For each of 8 crystals with the fluorite structure the table gives Fermi velocity and lattice parameter a from PBE calculations run in SIESTA.

| crystal | mean Fermi velocity (×10⁵ m/s) | a (Å) |
|---|---|---|
| LuBr2 | 3.71 | 6.90 |
| MoH2 | 5.56 | 4.41 |
| RhMo2 | 3.54 | 5.99 |
| IrMo2 | 3.68 | 6.02 |
| RhO2 | 4.60 | 4.92 |
| CoMo2 | 3.18 | 5.74 |
| HfSe2 | 4.57 | 6.58 |
| LuN2 | 3.54 | 5.39 |

The table shows no clear relation between lattice parameter a and Fermi velocity.